Each row of the table is one of 8 point defects in crystals that contain selenium. The columns hold gap between filled and empty levels and maximum atomic spin moment, and these were computed in VASP with r2SCAN. Before these calculations, each structure had been relaxed with r2SCAN+D3(BJ).

```
crystal,crystal structure,defect,gap between filled and empty levels (eV),max. spin moment of an atom (μB)
Al2TeSe,P3m1,"I-doped, cell of 32 atoms",0.2,0.1
AlPSe4,I222,"Se-on-P antisite, cell of 36 atoms",0.3,0.1
NbGaSe2S2,Pm,"Ga vacancy, cell of 23 atoms",0.3,0.2
WMoSe4,P-6m2,"Sb-doped, cell of 24 atoms",0.0,0.3
Sn2SeS3,P3m1,"As-doped, cell of 36 atoms",0.3,0.3
HgSe,P3_221,"Bi-doped, cell of 24 atoms",0.2,0.4
MoSe2,P6_3/mmc,"Rh-doped, cell of 24 atoms",0.0,0.8
WSeS,P-6m2,"Fe-doped, cell of 24 atoms",0.0,2.6
```

Compare the columns for gap between filled and empty levels and maximum atomic spin moment. Where the gap between filled and empty levels is larger, the maximum atomic spin moment is mostly smaller. The tendency does not hold everywhere. Take As-doped Sn2SeS3 and I-doped Al2TeSe. The gap between filled and empty levels of As-doped Sn2SeS3 is 0.3 eV and that of I-doped Al2TeSe is 0.2 eV, so As-doped Sn2SeS3 has the larger gap between filled and empty levels. Even so, the maximum atomic spin moment of As-doped Sn2SeS3 is larger than that of I-doped Al2TeSe, 0.3 μB compared with 0.1 μB.